## Films with (001) faces with their calculated minimum direct gap, ionisation energy and electron affinity

Listed are 6 films with (001) faces and their minimum direct gap, ionisation energy and electron affinity. The calculations used BLYP and were carried out in VASP. The structures were relaxed with a different method, PBEsol, before these calculations.

```
crystal	crystal structure	film	minimum direct gap (eV)	ionisation energy (eV)	electron affinity (eV)
Sc2GaN3(001)	I4/mmm	13.2 Å	0.320	3.2	2.9
InI(001)	Cmcm	9.4 Å	1.699	4.9	3.2
BiVO4(001)	I4_1/a	11.6 Å	2.151	7.0	4.9
YNbO4(001)	P2/c	10.5 Å	3.609	7.1	3.6
BiAsO4(001)	I4_1/a	11.6 Å	2.805	7.1	4.5
ZrGeO4(001)	I4_1/a	7.9 Å	3.921	7.4	3.5
```

At one end of the minimum direct gap column stands ZrGeO4(001) with 3.921 eV. At the other end stands Sc2GaN3(001) with 0.320 eV. Crystals with a higher ionisation energy tend to have a larger minimum direct gap as well. The ionisation energy alone does not settle the minimum direct gap. BiVO4(001) and YNbO4(001) are close in ionisation energy (7.0 eV, 7.1 eV) yet differ clearly in minimum direct gap (2.151 eV, 3.609 eV).